**Mean nearest-neighbour distance and band gap of crystals that contain silicon**

We have now calculated the mean nearest-neighbour distance and band gap for 6 crystals that contain silicon, using LDA in the unnamed plane-wave code, and the results are collected in the table.

| crystal | mean nearest-neighbour distance (Å) | band gap (eV) |
|---|---|---|
| SiO2 (P3_221) | 1.61 | 5.83 |
| NbSi3O8 (Cmmm) | 1.84 | 0.00 |
| Si7Ge2C5 (R3m) | 1.95 | 0.00 |
| MnNiSi (P6_3/mmc) | 2.31 | 0.00 |
| CoPtSiGe (Pmc2_1) | 2.32 | 0.00 |
| ThAu2Si2 (I4/mmm) | 2.58 | 0.00 |

Where the band gap is larger, the mean nearest-neighbour distance is usually smaller. The mean nearest-neighbour distance ranges from 1.61 Å for SiO2 up to 2.58 Å for ThAu2Si2. Band gaps from LDA usually fall short of the measured values.